**Band gaps across crystals of three elements**

For 6 crystals of three elements, I give the band gaps below. These are calculated values, obtained with HSE06 as implemented in the unnamed plane-wave code. I used structures that had already been relaxed with PBEsol. Unlike the other columns, the mean atomic mass follows from the formula alone.

```
crystal                mean atomic mass (u)  band gap (eV)
Li2CO3 (C2/m)                         12.31           6.51
ZrTiO4 (Pmma)                         33.85           3.57
Sc5GaN6 (C2/m)                        31.55           1.26
Ga2CuO4 (spinel)                      38.14           0.00
ScZnAu6 (Cm)                         161.52           0.00
HfNiSi (half-Heusler)                 88.42           0.91
```

On the whole, a larger band gap mostly comes with a lower mean atomic mass here. I note an exception in ZrTiO4 and Sc5GaN6. The band gap is 3.57 eV for ZrTiO4 and 1.26 eV for Sc5GaN6, and the mean atomic mass is 33.85 u and 31.55 u, so the mean atomic mass of ZrTiO4 is higher. For the 3 entries that contain oxygen, the mean band gap comes to 3.36 eV. For the others it is 0.72 eV.